For 8 crystals that contain titanium, we calculated the densities of states near the Fermi level with HSE06, using VASP. The results are collected in the table below. Structural relaxation was carried out separately, with r2SCAN, ahead of these calculations. Unlike the calculated values, the mean atomic mass comes from the formula rather than from the calculations.

| crystal | structure | DOS within 0.2 eV of the Fermi level (states/eV per atom) | mean atomic mass (u) |
|---|---|---|---|
| TiAl3 | Cu3Au type | 0.44 | 32.20 |
| TiAl | P4/mmm | 0.49 | 37.42 |
| TiMoC2 | R-3m | 0.25 | 41.96 |
| Ti2WSiC4 | P3m1 | 0.23 | 44.46 |
| TiCoSi | P-62m | 0.32 | 44.96 |
| TiTaPb2O6 | P4/mmm | 0.19 | 73.92 |
| HfTiMo2N2 | Pm | 0.31 | 74.38 |
| TiPt | Pmma | 0.58 | 121.47 |

The mean atomic mass and the density of states near the Fermi level vary largely independently of each other across the table. The calculations do not establish that every crystal in this set can be made. Some exist only on paper.